# Values of distance to the site's neighbours and density of states near the Fermi level across point defects in crystals that contain niobium

Calculations with PBE+D3(BJ) in VASP give the distance to the site's neighbours and density of states near the Fermi level of 11 point defects in crystals that contain niobium, collected in the table.

| crystal | crystal structure | defect | mean distance to neighbours (Å) | DOS within 0.4 eV of the Fermi level (states/eV per atom) |
|---|---|---|---|---|
| NbSeS | R3m | 14.3% P | 2.44 | 0.50 |
| NbWS4 | P-6m2 | P-doped, cell of 24 atoms | 2.43 | 0.39 |
| NbMoSe4 | P-6m2 | 25% Bi | 2.98 | 0.66 |
| Hf2NbTe4S2 | P3m1 | Se-doped, cell of 36 atoms | 2.65 | 0.46 |
| NbMoSe2S2 | P-6m2 | P-doped, cell of 24 atoms | 2.43 | 0.41 |
| NbWTe2Se2 | P3m1 | Ta-doped, cell of 24 atoms | 2.67 | 0.44 |
| TaNbSe2S2 | P3m1 | 12.5% As | 2.55 | 0.64 |
| TiNbMo2S8 | P3m1 | Sb-doped, cell of 36 atoms | 2.61 | 0.41 |
| NbSnSeS3 | P3m1 | Ta-doped, cell of 24 atoms | 2.50 | 0.37 |
| NbMoSe3S | P3m1 | As-doped, cell of 24 atoms | 2.55 | 0.43 |
| NbMoS4 | P-6m2 | V-doped, cell of 24 atoms | 2.37 | 0.35 |

A higher density of states near the Fermi level mostly goes with a larger distance to the site's neighbours. The trend does not hold for NbSeS with 14.3% P and Sb-doped TiNbMo2S8. Although the density of states near the Fermi level of NbSeS with 14.3% P is higher (0.50 states/eV per atom versus 0.41 states/eV per atom), its distance to the site's neighbours, 2.44 Å, is smaller than that of Sb-doped TiNbMo2S8, 2.61 Å. The distance to the site's neighbours spans from 2.37 Å for V-doped NbMoS4 to 2.98 Å for NbMoSe4 with 25% Bi.